# Formation energies of crystals of three elements

The table lists the formation energies of 6 crystals of three elements, calculated with PBEsol in GPAW. Unlike the other columns, the mean atomic mass needs no calculation beyond the formula.

```
crystal           formation energy (eV/atom)  mean atomic mass (u)
CuAuSb (P4/nmm)                         0.03                 127.4
Bi2AsTe3 (P-3m1)                       -0.01                 145.9
Ru4SiGe (Pmn2_1)                       -0.26                  84.2
CeRu4Sb12 (Im-3)                       -0.35                 118.0
Al2CuRu (Cmmm)                         -0.50                  54.6
Ba2TeS5 (Cmm2)                         -1.14                  70.3
```

Formation energy ranges from -1.14 eV/atom for Ba2TeS5 to 0.03 eV/atom for CuAuSb. Crystals with a higher formation energy mostly have a higher mean atomic mass as well. The tendency fails for CuAuSb and Bi2AsTe3. Although CuAuSb has the higher formation energy (0.03 eV/atom against -0.01 eV/atom), its mean atomic mass is lower (127.4 u against 145.9 u).